### Computed effective hole mass, density and volume per atom for crystals that contain palladium

We calculate the effective hole mass, density and volume per atom of 6 crystals that contain palladium with vdW-DF-cx, using SIESTA 5.4.2, and collect the values in the table below. The mean atomic mass in the table follows from the formula and is not a calculated result.

\begin{tabular}{lrrrr}
\hline
crystal & hole mass (mₑ) & density (g/cm³) & mean atomic mass (u) & volume per atom (Å³) \\
\hline
LiTiAlPd (F-43m) & 1.1 & 5.43 & 47.05 & 14.38 \\
BaCa3Pd2O6 (C2) & 1.9 & 5.49 & 47.20 & 14.28 \\
ScPdP (half-Heusler) & 0.2 & 5.73 & 60.78 & 17.63 \\
LiZrAlPd (F-43m) & 0.9 & 6.04 & 57.89 & 15.91 \\
ScPdAs (half-Heusler) & 0.2 & 6.64 & 75.43 & 18.86 \\
LiHfAlPd (F-43m) & 0.7 & 8.47 & 79.71 & 15.62 \\
\hline
\end{tabular}

Ranking the crystals by effective hole mass and by volume per atom gives broadly opposite orders, with a larger effective hole mass usually meaning a smaller volume per atom. The tendency does not hold between LiZrAlPd and LiHfAlPd: the effective hole mass is 0.9 mₑ for LiZrAlPd and 0.7 mₑ for LiHfAlPd, but the volume per atom is 15.91 Å³ for LiZrAlPd and 15.62 Å³ for LiHfAlPd, so LiZrAlPd has the larger volume per atom. In the series LiTiAlPd 1.1 mₑ, LiZrAlPd 0.9 mₑ, LiHfAlPd 0.7 mₑ, one element moves down its group from entry to entry, and the effective hole mass decreases every time.